### Crystals of space group I4/mmm compared by band gap and mean nearest-neighbour distance

We calculated the band gap and mean nearest-neighbour distance of 8 crystals of space group I4/mmm with PBE+D3 in SIESTA, and the table summarizes the results.

\begin{tabular}{lrr}
\hline
crystal & band gap (eV) & mean nearest-neighbour distance (Å) \\
\hline
MgZn2CdO4 & 0.4 & 2.1056 \\
LiAuO & 0.9 & 1.9787 \\
Mg4CBr4 & 1.0 & 2.5800 \\
La2TeS2 & 1.0 & 2.9916 \\
LiAgO & 1.1 & 1.9810 \\
BaO2 & 2.4 & 1.9072 \\
SrO2 & 2.8 & 1.8882 \\
Al2O3 & 4.3 & 1.7820 \\
\hline
\end{tabular}

Crystals with a larger band gap mostly have a smaller mean nearest-neighbour distance, though this is a tendency and not a strict rule. Compare La2TeS2 with MgZn2CdO4. Although La2TeS2 has the larger band gap (1.0 eV versus 0.4 eV), its mean nearest-neighbour distance of 2.9916 Å is larger than the 2.1056 Å of MgZn2CdO4. Of all the crystals listed, Al2O3 has the largest band gap, at 4.3 eV. The smallest value belongs to MgZn2CdO4, at 0.4 eV.